The table below lists the maximum atomic spin moment, lattice parameter c and lattice parameter b of 6 crystals of space group P2/m. All values were calculated with rVV10 in VASP.

| crystal | max. spin moment of an atom (μB) | c (Å) | b (Å) |
|---|---|---|---|
| PtMoSe4 | 0.3 | 6.65 | 3.6165 |
| VSnAs2Cl2 | 0.9 | 7.82 | 3.3094 |
| TiFeTe4 | 1.6 | 6.47 | 3.8487 |
| FePtH4O4 | 3.6 | 6.17 | 3.3865 |
| FeNiH4O4 | 3.6 | 5.60 | 3.2276 |
| MnFeH4O4 | 4.5 | 5.76 | 3.3131 |

There is a tendency in the table: where the lattice parameter c is larger, the maximum atomic spin moment is usually smaller. It is a tendency, not a strict law, so some crystals may not follow it. We can see an exception when we compare VSnAs2Cl2 with PtMoSe4. VSnAs2Cl2 has the larger lattice parameter c (7.82 Å against 6.65 Å), and yet its maximum atomic spin moment of 0.9 μB is larger than the 0.3 μB of PtMoSe4. Of all the crystals in the table, MnFeH4O4 has the largest maximum atomic spin moment, at 4.5 μB, and PtMoSe4 has the smallest maximum atomic spin moment, at 0.3 μB. On average, the maximum atomic spin moment is 3.9 μB for the 3 crystals that contain oxygen and 0.9 μB for all the others.